### Maximum atomic spin moment and distance to the site's neighbours calculated for point defects in crystals that contain gadolinium

The table below lists the maximum atomic spin moment and distance to the site's neighbours of 10 point defects in crystals that contain gadolinium, all calculated with PBEsol in the unnamed plane-wave code.

```
crystal    crystal structure                      defect  max. spin moment of an atom (μB)  mean distance to neighbours (Å)
GdSb               rock salt  Pb-doped, cell of 32 atoms                              6.94                            3.112
Gd2SeO2                P-3m1                       25% F                              6.73                            2.343
GdMgGa                 P-62m                    16.7% Si                              6.99                            2.977
CsGdCdTe3               Cmcm  Sb-doped, cell of 36 atoms                              6.91                            2.999
Gd2BiO2               I4/mmm                       10% F                              6.83                            2.367
GdCo5                 P6/mmm  La-doped, cell of 36 atoms                              6.77                            3.062
Gd2O3                  P-3m1   Y-doped, cell of 30 atoms                              6.76                            2.365
GdY5                    Amm2                    16.7% Sc                              7.30                            3.495
GdTaO4                  C2/c  Cl-doped, cell of 24 atoms                              6.77                            2.428
GdO              zinc blende  La-doped, cell of 32 atoms                              6.80                            2.392
```

A larger distance to the site's neighbours mostly goes together with a larger maximum atomic spin moment in this table, although some crystals depart from this. The tendency does not hold for La-doped GdCo5 and Gd2BiO2 with 10% F. Here the crystal with the larger distance to the site's neighbours, La-doped GdCo5 (3.062 Å against 2.367 Å), has the smaller maximum atomic spin moment: 6.77 μB against 6.83 μB.